Listed here are 12 crystals of space group Pmn2_1 together with their volume per atom, minimum optical phonon frequency and maximum zone-centre phonon frequency without LO shift, which were computed with PBEsol using VASP.

| crystal | volume per atom (Å³) | min. optical phonon at Γ (cm⁻¹) | max. phonon at Γ, no LO shift (cm⁻¹) |
|---|---|---|---|
| AlBN2 | 8.000 | 280.06 | 993.34 |
| Li3TaO4 | 11.117 | 86.78 | 833.59 |
| NiPdSi2 | 13.258 | 110.46 | 435.02 |
| HfTiSiC | 13.470 | 79.09 | 581.86 |
| NiPdSiGe | 13.894 | 100.36 | 346.52 |
| AgBiF4 | 14.166 | 34.98 | 396.89 |
| ScVAlAs | 16.268 | 100.40 | 384.66 |
| FeTeSe | 18.116 | 122.97 | 294.69 |
| Zn2TeSe | 25.081 | 42.35 | 213.33 |
| AlGaSe3 | 25.936 | -52.95 | 425.26 |
| Mg2TeSe | 29.516 | 38.81 | 293.04 |
| CdPbTe2 | 31.032 | 23.35 | 119.57 |

The volume per atom ranges from 8.000 Å³ for AlBN2 up to 31.032 Å³ for CdPbTe2. The volume per atom and the maximum zone-centre phonon frequency without LO shift tend to move in opposite directions: where the volume per atom is larger, the maximum zone-centre phonon frequency without LO shift is mostly lower.

AlGaSe3 and NiPdSiGe go against this: AlGaSe3 has the larger volume per atom of the two (25.936 Å³ against 13.894 Å³), yet its maximum zone-centre phonon frequency without LO shift is higher (425.26 cm⁻¹ against 346.52 cm⁻¹). The 4 crystals that contain tellurium have a mean volume per atom of 25.936 Å³, while the remaining ones average 14.514 Å³.

The phonon frequencies are listed with imaginary values written as negative numbers, so any negative entry shows that the structure is unstable in this form.